**Crystals of space group I4/mcm compared by densities of states near the Fermi level**

For 7 crystals of space group I4/mcm, the densities of states near the Fermi level were computed at the PBEsol level with CP2K 2026.2. The table gives the results. Before these calculations, all structures were relaxed with a different method, PBE. Mean atomic masses are taken from the formulas and do not depend on the calculations.

```
crystal  mean atomic mass (u)  DOS within 0.2 eV of the Fermi level (states/eV per atom)
Ta2Si                   130.0                                                      0.558
Ni2B                     42.7                                                      0.636
Ta2Ag                   156.6                                                      0.778
Ta2Ir                   184.7                                                      0.855
Ta2Co                   140.3                                                      0.877
Ta2Ni                   140.2                                                      0.972
SrRuO3                   47.3                                                      1.114
```

No crystal in the table exceeds the density of states near the Fermi level of SrRuO3, and none falls below that of Ta2Si. Knowing the density of states near the Fermi level of a crystal here says little about its mean atomic mass.